For 8 crystals of space group P3m1 that contain sulfur, the lattice parameter a, density and band gap were calculated with PBE using GPAW and are given below.

```
crystal     a (Å)  density (g/cm³)  band gap (eV)
Cd6Te2SeS3  4.374              5.2           0.00
Zn8SeS7     3.871              4.2           1.49
MgZn2SeS2   3.975              3.7           1.70
Cd3HgSeS3   4.244              5.5           0.16
InAuS2      4.180              5.9           0.00
Mg4TeSeS2   4.214              2.9           1.36
ZnCd3Se2S2  4.193              5.0           0.72
MgCd5Se3S3  4.260              4.7           0.84
```

Crystals with a higher density tend to have a smaller band gap. The trend does not hold for Zn8SeS7 and Mg4TeSeS2. Although the density of Zn8SeS7 is higher (4.2 g/cm³ versus 2.9 g/cm³), its band gap, 1.49 eV, is larger than that of Mg4TeSeS2, 1.36 eV.

Measured band gaps are typically larger than those obtained with PBE. Volumes obtained with PBE tend to exceed experimental values by a small margin, which lowers the calculated densities accordingly. Not all of these crystals are known to be synthesisable, and calculations alone cannot settle the question. Some exist only on paper.